## Crystals that contain silver compared by shear modulus, formation energy and density

This section collects shear modulus, formation energy and density for 13 crystals that contain silver. The values are results of MACE-MPA-0 calculations carried out with MACE 0.3.16.

| crystal | shear modulus (GPa) | formation energy (eV/atom) | density (g/cm³) |
|---|---|---|---|
| InCuAg2 (P3m1) | 19 | 0.1120 | 8.96 |
| AlCuAg2 (P4/mmm) | 34 | -0.0272 | 8.16 |
| TlAgTe (Pnma) | 8 | -0.2412 | 8.28 |
| Sc4Cu3AgO8 (R-3m) | 39 | -2.4673 | 4.69 |
| NaLiAg8Cl10 (P-1) | 6 | -0.7992 | 4.72 |
| MnAgPtPb (F-43m) | 10 | 0.0682 | 12.64 |
| AgAu3Bi4O8 (Imm2) | 16 | -0.8742 | 9.30 |
| Mg2AgAu (P4/mmm) | 25 | -0.4356 | 8.08 |
| AgAu2Sn3 (P-6m2) | 13 | -0.1187 | 9.91 |
| Ag3IO (Pm-3m) | 10 | -0.1708 | 7.81 |
| AgRu3 (P4/mmm) | 88 | 0.3577 | 11.52 |
| Na3Tl2Ag3Se4 (Cm) | 6 | -0.5261 | 5.41 |
| AlGa2Ag3O6 (C2/m) | 60 | -1.6115 | 6.65 |

In this table, the shear modulus and the density show no clear relation to each other.